Calculated values for films with (11-20) faces that contain tellurium, electron affinity, band gap and ionisation energy

For 14 films with (11-20) faces that contain tellurium we calculated the electron affinity, band gap and ionisation energy with PBEsol, using GPAW. The results are collected in the table below. The structures used here were first relaxed with PBE. The tabulated values were then calculated on those fixed structures.

| crystal | crystal structure | film | electron affinity (eV) | band gap (eV) | ionisation energy (eV) |
|---|---|---|---|---|---|
| SrPbTe2(11-20) | R-3m | 4.7 Å | 2.7 | 2.2 | 4.88 |
| Zn4TeSe2S(11-20) | P3m1 | 4.1 Å | 3.0 | 3.0 | 5.97 |
| ZnCdTe2(11-20) | R3m | 4.5 Å | 3.2 | 2.3 | 5.45 |
| MgZnTe2(11-20) | P3m1 | 13.4 Å | 3.7 | 1.8 | 5.56 |
| CdTe(11-20) | wurtzite | 7.0 Å | 3.8 | 1.7 | 5.54 |
| Sn3Te2Se(11-20) | P-3m1 | 8.9 Å | 3.9 | 0.7 | 4.52 |
| CdSnTe3(11-20) | R3m | 4.4 Å | 3.9 | 1.1 | 4.97 |
| HgZnTe2(11-20) | P3m1 | 6.8 Å | 4.0 | 1.4 | 5.40 |
| GeTe(11-20) | R3m | 8.4 Å | 4.0 | 0.8 | 4.72 |
| GeSnTeSe(11-20) | R3m | 8.5 Å | 4.1 | 0.7 | 4.84 |
| MgCd3Te2Se2(11-20) | P3m1 | 11.3 Å | 4.1 | 1.4 | 5.50 |
| Cd2TeS(11-20) | R3m | 8.9 Å | 4.3 | 1.3 | 5.59 |
| GaAuTe2(11-20) | R3m | 6.8 Å | 4.6 | 0.2 | 4.88 |
| Cd3Hg3Te2Se4(11-20) | – | 7 Å, Se at the surface | 4.7 | 0.8 | 5.50 |

- The table shows an inverse tendency between electron affinity and band gap. A larger electron affinity mostly comes with a smaller band gap.
- When Cd2TeS(11-20) and Sn3Te2Se(11-20) are compared, the tendency is reversed: Cd2TeS(11-20) has the larger electron affinity, 4.3 eV against 3.9 eV, yet its band gap is larger, 1.3 eV against 0.7 eV.
- A second exception is MgCd3Te2Se2(11-20), which has a larger electron affinity than CdSnTe3(11-20) (4.1 eV against 3.9 eV), yet its band gap is larger than that of CdSnTe3(11-20) (1.4 eV against 1.1 eV).
- Splitting the table by whether the crystals contain zinc gives a mean band gap of 2.1 eV for those 4 crystals and 1.1 eV for the rest.